All values in the table were calculated with PBEsol in SIESTA and give the surface energy, electron affinity and band gap of 8 films that contain indium.

| crystal | crystal structure | film | surface energy (J/m²) | electron affinity (eV) | band gap (eV) |
|---|---|---|---|---|---|
| GaInSbP(11-20) | P3m1 | 4.2 Å | 0.492 | 3.6 | 1.634 |
| In3Sb2As(11-20) | P3m1 | 4.5 Å | 0.402 | 3.5 | 1.313 |
| InBAsP(100) | Pmn2_1 | 7.4 Å | 0.692 | 4.1 | 1.129 |
| Ga2InSb3(11-20) | P3m1 | 4.4 Å | 0.432 | 3.6 | 1.106 |
| GaInSbAs(11-20) | P3m1 | 6.4 Å | 0.526 | 4.3 | 0.698 |
| Ga4InP5(11-20) | R3m | 7.8 Å | 0.806 | 4.0 | 1.192 |
| InAs(110) | zinc blende | 12.9 Å | 0.585 | 4.1 | 0.678 |
| Ga3InN4(010) | Cm | 8.2 Å | 1.675 | 4.3 | 1.209 |

Where the electron affinity is larger, the surface energy is mostly higher as well. GaInSbAs(11-20) runs against this tendency: its electron affinity is larger than that of Ga4InP5(11-20) (4.3 eV vs. 4.0 eV), but its surface energy is lower (0.526 J/m² vs. 0.806 J/m²). The 4 crystals that contain antimony have a mean electron affinity of 3.8 eV, the others one of 4.1 eV.